Crystals that contain tellurium: elastic constant C44 and formation energy

The table below lists the elastic constant C44 and formation energy of 12 crystals that contain tellurium, calculated with MACE-MPA-0 in MACE 0.3.16.

```
crystal	structure	C44 (GPa)	formation energy (eV/atom)
TiAlAgTe4	I-4	10.21	-0.39
Hg2Sn2Te3Se	P4/mmm	11.22	-0.20
Pb4Te2SeS	P4/mmm	13.05	-0.44
Ge3SnTeSe3	P4/mmm	14.46	-0.19
Mg6TeSe3S2	P3m1	14.88	-1.23
GeSnTeSe	R3m	15.94	-0.27
Cd5Te4Se	I-4m2	17.64	-0.51
DyTlTeSe	R3m	20.32	-1.24
Sr5TeSe4	I4/m	20.59	-2.00
Cu4TeSe5	I4/m	21.03	-0.02
Na2Li2TeO	R-3m	22.90	-0.96
Ta3Te4	P6_3/m	51.66	-0.29
```

The highest formation energy in the table belongs to Cu4TeSe5, with -0.02 eV/atom. The lowest belongs to Sr5TeSe4, with -2.00 eV/atom. Within this set, the elastic constant C44 does not follow the formation energy in any clear way. Of the crystals in the table, 3 contain tin. Their mean formation energy is -0.22 eV/atom, against -0.79 eV/atom for the others.